For 6 crystals of three elements, the formation energies were calculated with PBEsol using GPAW. The results are tabulated below. No calculation was needed for the mean atomic mass, which followed from the formula.

```
crystal	structure	formation energy (eV/atom)	mean atomic mass (u)
ZnFeTe2	P-4m2	-0.028	94.11
AgAuTe	Fddd	0.067	144.15
TiWB3	Cmcm	-0.580	52.83
Si3Sn4Pb9	P3m1	0.312	151.49
InNi2Cu	Amm2	-0.098	73.94
Ta5Nb2Ru7	P4/mmm	-0.269	128.43
```

Across the table, the formation energy ranged from -0.580 eV/atom for TiWB3 to 0.312 eV/atom for Si3Sn4Pb9. A higher formation energy tended to go with a higher mean atomic mass. Against this, ZnFeTe2 had a higher formation energy than Ta5Nb2Ru7 (-0.028 eV/atom and -0.269 eV/atom), while its mean atomic mass was lower (94.11 u and 128.43 u).